## Computed minimum direct gap, mean nearest-neighbour distance and density for crystals of space group P-3m1

We calculate minimum direct gap, mean nearest-neighbour distance and density for 6 crystals of space group P-3m1 with MS2, running GPAW 26.7.0, and list the results below.

| crystal | minimum direct gap (eV) | mean nearest-neighbour distance (Å) | density (g/cm³) |
|---|---|---|---|
| SiGe | 0.6 | 2.396 | 3.918 |
| CsCu3S2 | 1.6 | 2.406 | 3.947 |
| CsLi3S2 | 3.3 | 2.498 | 1.845 |
| CaCd2As2 | 0.5 | 2.770 | 5.788 |
| BaCd2As2 | 0.5 | 2.850 | 6.264 |
| Pb3Te2Se | 0.5 | 3.144 | 8.345 |

The density is highest for Pb3Te2Se (8.345 g/cm³) and lowest for CsLi3S2 (1.845 g/cm³). The table shows the density mostly running against the minimum direct gap: larger minimum direct gap, lower density. Compare CsCu3S2 with SiGe: the minimum direct gap of CsCu3S2 is larger (1.6 eV against 0.6 eV), and still its density is higher, at 3.947 g/cm³ against 3.918 g/cm³.